Calculated values of band gap, ionisation energy and electron affinity for films with (11-20) faces

In the table that follows, 17 films with (11-20) faces are listed together with their band gap, ionisation energy and electron affinity. These values were not measured but calculated, with LDA in GPAW 26.7.0. The atomic positions and cells had been relaxed with PBEsol before the present calculations were made.

\begin{tabular}{lrrrrr}
\hline
crystal & crystal structure & film & band gap (eV) & ionisation energy (eV) & electron affinity (eV) \\
\hline
BaSrPI(11-20) & R3m & 4.6 Å & 1.278 & 3.479 & 2.2 \\
MgCdTe2(11-20) & P3m1 & 4.6 Å & 2.692 & 5.987 & 3.3 \\
NaInSe2(11-20) & R-3m & 4.0 Å & 2.198 & 5.845 & 3.6 \\
Pb2SeS(11-20) & R-3m & 8.5 Å & 1.063 & 4.717 & 3.7 \\
LiInTe2(11-20) & P3m1 & 4.5 Å & 2.031 & 5.764 & 3.7 \\
GaIn2Sb3(11-20) & P3m1 & 4.5 Å & 1.050 & 4.869 & 3.8 \\
InAuTe2(11-20) & P3m1 & 4.5 Å & 1.409 & 5.293 & 3.9 \\
GaInSb2(11-20) & – & 9 Å, Sb at the surface & 0.939 & 4.840 & 3.9 \\
In2PN(11-20) & R3m & 3.8 Å & 1.583 & 5.519 & 3.9 \\
Ga2AsP(11-20) & R3m & 3.9 Å & 1.636 & 5.599 & 4.0 \\
AlAuTe2(11-20) & P3m1 & 8.8 Å & 1.131 & 5.219 & 4.1 \\
AlGaSbP(11-20) & R3m & 8.3 Å & 0.899 & 5.088 & 4.2 \\
GaTlAsP(11-20) & P3m1 & 8.2 Å & 0.968 & 5.196 & 4.2 \\
Cd2HgTe2Se(11-20) & P3m1 & 9.0 Å & 1.000 & 5.452 & 4.5 \\
MgSiAs2(11-20) & – & 10 Å, As at the surface & 0.392 & 4.906 & 4.5 \\
Ga2AsN(11-20) & – & 7 Å, As at the surface & 0.578 & 5.175 & 4.6 \\
Hg3Te2Se(11-20) & P3m1 & 9.1 Å & 0.563 & 5.229 & 4.7 \\
\hline
\end{tabular}

As a tendency, the band gap decreased across the table as the electron affinity increased. This did not hold for Ga2AsP(11-20) and Pb2SeS(11-20). The electron affinity of Ga2AsP(11-20) was larger (4.0 eV against 3.7 eV), while its band gap was larger (1.636 eV against 1.063 eV). The comparison of LiInTe2(11-20) with BaSrPI(11-20) gave one more exception. In spite of the larger electron affinity of LiInTe2(11-20), 3.7 eV compared with 2.2 eV, its band gap of 2.031 eV was larger than the 1.278 eV of BaSrPI(11-20). For the 4 crystals that contain arsenic, the mean electron affinity was 4.3 eV. For the rest of the table it was 3.8 eV. Among the crystals of the table, Hg3Te2Se(11-20) had the largest electron affinity, at 4.7 eV, and BaSrPI(11-20) the smallest, at 2.2 eV.